## Films with (110) faces, calculated electron affinity and minimum direct gap

This table holds calculated values of the electron affinity and minimum direct gap for 12 films with (110) faces. All calculations used r2SCAN and were run in VASP.

```
crystal,crystal structure,film,electron affinity (eV),minimum direct gap (eV)
RbKIBr(110),P4/mmm,13.8 Å,1.30,4.73
AlN(110),zinc blende,15.5 Å,2.54,3.52
AlAs(110),zinc blende,4.0 Å,3.62,2.59
AgGaS2(110),I-42d,8.2 Å,4.05,2.23
CdSe(110),zinc blende,6.6 Å,4.01,1.87
Sr2HfSiO6(110),Fm-3m,8.2 Å,3.73,1.58
Mg3BN3(110),P4/mmm,6.5 Å,2.98,1.47
Cs2Te3(110),Cmc2_1,6.9 Å,2.72,1.38
SiGe(110),zinc blende,"11.8 Å, H-capped",3.37,1.22
SiN2(110),Pa-3,9.4 Å,4.79,1.16
AlInP2(110),I-42d,6.0 Å,4.65,1.03
HgSe(110),zinc blende,10.9 Å,4.95,0.53
```

RbKIBr(110) has the largest minimum direct gap in the table, 4.73 eV, and HgSe(110) the smallest, 0.53 eV. As a rule, the electron affinity tends to be smaller where the minimum direct gap is larger. Against the tendency, the electron affinity of AgGaS2(110) is larger than that of Cs2Te3(110) (4.05 eV against 2.72 eV), even though AgGaS2(110) has the larger minimum direct gap (2.23 eV against 1.38 eV).